# Minimum optical phonon frequency, band gap, elastic constant C44 and Poisson's ratio for a set of crystals that contain lithium

The table below lists the minimum optical phonon frequency, band gap, elastic constant C44 and Poisson's ratio of 14 crystals that contain lithium, as calculated with PBEsol in VASP 6.6.1.

```
crystal	structure	min. optical phonon at Γ (cm⁻¹)	band gap (eV)	C44 (GPa)	Poisson's ratio
LiSbF6	Fm-3m	-49.81	4.8	13.70	0.28
Li2TaBiO6	R3	155.94	1.6	94.81	0.22
CaLiP	P-62m	150.03	1.3	51.68	0.18
LiZrAlPd	F-43m	185.96	0.9	96.32	0.26
Li5GaTeN2	P4/mmm	85.52	0.4	12.85	0.26
SrLiIn3P4	P-43m	57.45	0.4	12.94	0.38
Li2GaNi3	R-3m	100.01	0.0	47.34	0.28
LiCdAs	half-Heusler	156.39	0.0	36.20	0.25
LiMg2Pt	Heusler	162.37	0.0	58.40	0.29
LiMgAgSn	F-43m	115.49	0.0	46.94	0.35
Li2CdIr	F-43m	143.62	0.0	49.67	0.39
Li2CuGe	F-43m	162.11	0.0	74.18	0.22
Li2MgGa	P6_3/mmc	36.23	0.0	5.12	0.32
LiCdPdSn	F-43m	121.88	0.0	56.46	0.35
```

In most cases, the crystals whose elastic constant C44 is higher are also those whose minimum optical phonon frequency is higher. Consider, as a counterexample, LiCdPdSn and LiCdAs. The elastic constant C44 is 56.46 GPa for LiCdPdSn and 36.20 GPa for LiCdAs, whereas the minimum optical phonon frequency is 121.88 cm⁻¹ and 156.39 cm⁻¹, so the minimum optical phonon frequency of LiCdPdSn is lower despite its higher elastic constant C44. The minimum optical phonon frequency is highest for LiZrAlPd, which reaches 185.96 cm⁻¹, and lowest for LiSbF6, which has -49.81 cm⁻¹. In the table above, a negative frequency denotes an imaginary frequency. Its presence indicates that the structure is not stable in this form.